Computed transverse speed of sound and longitudinal speed of sound for crystals of space group Cm

This table covers 11 crystals of space group Cm. Its columns give the transverse speed of sound and longitudinal speed of sound, computed with r2SCAN using the unnamed plane-wave code. The mean atomic mass is not a calculated result. It follows directly from the formula.

| crystal | mean atomic mass (u) | transverse speed of sound (km/s) | longitudinal speed of sound (km/s) |
|---|---|---|---|
| B4SbAsP2 | 37.73 | 5.4 | 8.34 |
| Si7Ge3SnC5 | 37.08 | 4.3 | 7.41 |
| AlB2SbAsP | 46.04 | 4.2 | 6.82 |
| Si7Ge4Sn | 50.49 | 3.9 | 6.48 |
| Al4SbAsP2 | 45.82 | 3.7 | 6.38 |
| Si7Ge4Pb | 57.86 | 3.6 | 5.93 |
| Ga4SbAsP2 | 67.19 | 3.1 | 5.27 |
| Y2HfGeO7 | 49.18 | 2.8 | 5.62 |
| In4SbAsP2 | 89.74 | 2.3 | 4.28 |
| TaAg2Pt2 | 157.37 | 2.1 | 4.21 |
| ZnHg2Te2S | 125.64 | 1.6 | 3.19 |

Now compare the longitudinal speed of sound with the transverse speed of sound. Crystals whose longitudinal speed of sound is higher mostly have a higher transverse speed of sound too. This is a tendency, not a strict rule. Compare Y2HfGeO7 with Ga4SbAsP2. The longitudinal speed of sound is 5.62 km/s for Y2HfGeO7 and 5.27 km/s for Ga4SbAsP2. The transverse speed of sound is 2.8 km/s for Y2HfGeO7 and 3.1 km/s for Ga4SbAsP2. So here the trend breaks, since the transverse speed of sound of Y2HfGeO7 is lower.